Sheets that contain oxygen and their calculated layer spacing and band gap

The table below lists the layer spacing and band gap of 18 sheets that contain oxygen, calculated with PBE+D3(BJ) in GPAW.

```
crystal                    form  layer spacing (Å)  band gap (eV)
SnO                    5 layers               4.77          0.158
MgH2O2                 5 layers               4.60          3.433
ZrMoTeO8               2 layers               6.32          3.181
AlOF                   3 layers               5.91          5.576
NaBH4O4                2 layers               5.23          4.686
TaNbO4                 2 layers               4.93          0.000
Ge2CO2                 2 layers               6.27          1.539
Si2CO2                 2 layers               6.26          2.680
CoO2      turned 180°, O over O               4.75          0.000
ZrP2H2O6               2 layers               5.47          4.325
ZrV2H2O6               2 layers               5.67          2.669
HfO2                   3 layers               4.70          4.673
NiO2                   4 layers               4.45          0.923
BiClO                  2 layers               7.45          2.652
WO2                    2 layers               5.04          1.232
PtO2         parallel, O over O               4.85          1.550
AlInO3    turned 180°, O over O               7.98          0.000
NbSeO                  2 layers               5.66          0.000
```

Among the crystals considered, AlInO3 has the largest layer spacing (7.98 Å) and NiO2 the smallest (4.45 Å). Within this set, the band gap does not vary in any consistent way with the layer spacing.